Calculations with PBE in SIESTA gave the elastic constant C44 and volume per atom shown here for 10 elemental crystals.

| crystal | C44 (GPa) | volume per atom (Å³) |
|---|---|---|
| Be (hcp) | 179.31 | 7.82 |
| Sb (R-3m) | 26.89 | 32.11 |
| Cd (fcc) | 2.62 | 22.55 |
| C (diamond) | 552.83 | 5.79 |
| Sr (fcc) | 16.81 | 49.07 |
| Si (diamond) | 73.36 | 20.71 |
| Mg (P6_3/mmc) | 19.10 | 22.88 |
| Sn (diamond) | 25.61 | 37.21 |
| Ba (bcc) | 17.48 | 56.67 |
| C (I4/mmm) | 432.00 | 6.13 |

The table shows a tendency for the elastic constant C44 to be lower in crystals whose volume per atom is larger. An exception is Sn: its volume per atom is larger than that of Cd (37.21 Å³ against 22.55 Å³), but its elastic constant C44 is higher (25.61 GPa against 2.62 GPa). The highest elastic constant C44 in the table belongs to C (diamond) (552.83 GPa), the lowest elastic constant C44 to Cd (2.62 GPa).